# Table of mean nearest-neighbour distance, maximum zone-centre phonon frequency without LO shift, Young's modulus and bulk modulus for crystals of space group Imma

Calculated data: mean nearest-neighbour distance, maximum zone-centre phonon frequency without LO shift, Young's modulus and bulk modulus of 7 crystals of space group Imma. Method: PET-MAD-S 1.6. Program: UPET.

```
crystal,mean nearest-neighbour distance (Å),"max. phonon at Γ, no LO shift (cm⁻¹)",Young's modulus (GPa),bulk modulus (GPa)
ZnCuAu,2.589,329,80,112.9
CdCuAg,2.680,272,78,88.8
MgCuHg,2.701,253,74,79.9
PtSnS4,2.431,333,73,47.2
PtSnSe4,2.558,217,59,40.0
InCuAu,2.713,249,58,87.7
PtSnTe4,2.751,171,40,26.8
```

Bulk modulus ranges from 26.8 GPa for PtSnTe4 to 112.9 GPa for ZnCuAu. There is a tendency here. Crystals with a higher Young's modulus usually have a higher bulk modulus. An example that breaks the trend is PtSnS4, whose Young's modulus of 73 GPa is higher than the 58 GPa of InCuAu, but whose bulk modulus of 47.2 GPa is lower than the 87.7 GPa of InCuAu. Mean bulk modulus: 38.0 GPa for the 3 crystals that contain platinum, 92.3 GPa for the rest.